### Calculated band gaps of crystals of space group P-3m1

Here we look at 9 crystals of space group P-3m1. Their band gaps, given in the table, come from calculations with HSE06@PBE carried out in GPAW. The calculations were done on structures relaxed beforehand with a separate method, PBEsol. The mean atomic mass is simply obtained from the formula of each crystal, not from the calculations.

| crystal | mean atomic mass (u) | band gap (eV) |
|---|---|---|
| BaZrP2O8 | 34.87 | 6.1 |
| SrCd2F6 | 47.38 | 5.8 |
| MgBe2N2 | 14.07 | 5.4 |
| Ba3CaTa2O9 | 63.86 | 5.1 |
| Al2GaN3 | 27.62 | 4.2 |
| Bi2SO2 | 96.40 | 2.4 |
| BaCd2P2 | 84.82 | 1.5 |
| MgBe2P2 | 20.86 | 1.3 |
| MgBe2As2 | 38.43 | 1.0 |

Of all the crystals in the table, BaZrP2O8 has the largest band gap, 6.1 eV, and MgBe2As2 the smallest, 1.0 eV. In this set of crystals, knowing the mean atomic mass tells us little about the band gap. Along MgBe2N2 5.4 eV, MgBe2P2 1.3 eV, MgBe2As2 1.0 eV, where only one element is exchanged for its heavier neighbour in the same group, the band gap goes down each time.